**Computed formation energy, density and mean nearest-neighbour distance of crystals that contain zinc**

For 7 crystals that contain zinc, the formation energy, density and mean nearest-neighbour distance given here were computed at the PET-OMat-S level using UPET. Of the quantities listed, the mean atomic mass is the one determined by the formula and not by the calculations.

```json
[
  {"crystal": "La2ZnHg (Heusler)", "formation energy (eV/atom)": -0.40, "density (g/cm³)": 7.94, "mean nearest-neighbour distance (Å)": 3.33, "mean atomic mass (u)": 136},
  {"crystal": "CaZn2Sb2 (P-3m1)", "formation energy (eV/atom)": -0.44, "density (g/cm³)": 5.26, "mean nearest-neighbour distance (Å)": 2.82, "mean atomic mass (u)": 83},
  {"crystal": "CaZn2 (Imma)", "formation energy (eV/atom)": -0.30, "density (g/cm³)": 4.43, "mean nearest-neighbour distance (Å)": 2.80, "mean atomic mass (u)": 57},
  {"crystal": "Zn5CuTe6 (P3m1)", "formation energy (eV/atom)": -0.39, "density (g/cm³)": 5.54, "mean nearest-neighbour distance (Å)": 2.65, "mean atomic mass (u)": 96},
  {"crystal": "Mn3Zn4Cu (Im-3m)", "formation energy (eV/atom)": 0.01, "density (g/cm³)": 7.52, "mean nearest-neighbour distance (Å)": 2.60, "mean atomic mass (u)": 61},
  {"crystal": "ZnFeSb2 (P-3m1)", "formation energy (eV/atom)": 0.02, "density (g/cm³)": 7.73, "mean nearest-neighbour distance (Å)": 2.60, "mean atomic mass (u)": 91},
  {"crystal": "ZnHg2Se3 (C2)", "formation energy (eV/atom)": -0.30, "density (g/cm³)": 7.15, "mean nearest-neighbour distance (Å)": 2.52, "mean atomic mass (u)": 117}
]
```

The highest formation energy in the table belongs to ZnFeSb2 (0.02 eV/atom), and the lowest to CaZn2Sb2 (-0.44 eV/atom). A larger mean nearest-neighbour distance usually goes with a lower formation energy in this table. The trend does not hold for Mn3Zn4Cu and ZnHg2Se3. Although the mean nearest-neighbour distance of Mn3Zn4Cu is larger (2.60 Å compared with 2.52 Å), its formation energy of 0.01 eV/atom is higher than the -0.30 eV/atom of ZnHg2Se3.